Calculations with MACE-MPA-0 in MACE 0.3.16 provided the maximum zone-centre phonon frequency without LO shift and density of 14 crystals that contain selenium, which are presented in the following table.

\begin{tabular}{lrrr}
\hline
crystal & structure & max. phonon at Γ, no LO shift (cm⁻¹) & density (g/cm³) \\
\hline
Li2CeYSe4 & C2/m & 230.66 & 4.759 \\
MgCdSeS & P3m1 & 277.84 & 3.852 \\
TiPtSn2Se8 & C2/m & 203.83 & 5.932 \\
Na3Li2Ag3Se4 & Cm & 249.17 & 4.138 \\
Ag2GePbSe4 & Ama2 & 237.27 & 6.523 \\
CsCrP2Se7 & C2 & 397.47 & 3.858 \\
ScAgSe2 & I4\_1/amd & 162.09 & 5.663 \\
Ge2SeS3 & Imm2 & 327.24 & 4.288 \\
Ge6Te3Se2S & C2 & 226.13 & 5.469 \\
Zn2SeS & P-4m2 & 263.54 & 4.575 \\
MgAlGa3CdSe8 & R3m & 292.83 & 5.066 \\
ZrHf3Se8 & Immm & 209.06 & 6.535 \\
BaSrFeBiSe6 & F-43m & 166.16 & 5.542 \\
Cu2ZnSnSe4 & I-42m & 210.69 & 5.441 \\
\hline
\end{tabular}

Crystals with a higher maximum zone-centre phonon frequency without LO shift tend to have a lower density, although the trend is not without exceptions. One departure from the trend concerns Ag2GePbSe4 and BaSrFeBiSe6. With 237.27 cm⁻¹ against 166.16 cm⁻¹, Ag2GePbSe4 has the higher maximum zone-centre phonon frequency without LO shift, but its density (6.523 g/cm³) is higher than that of BaSrFeBiSe6 (5.542 g/cm³). The 4 crystals that contain sulfur have a mean density of 4.546 g/cm³, compared with 5.346 g/cm³ for the remaining ones. ZrHf3Se8 shows the highest density in the set, 6.535 g/cm³, while the lowest density, 3.852 g/cm³, is found for MgCdSeS.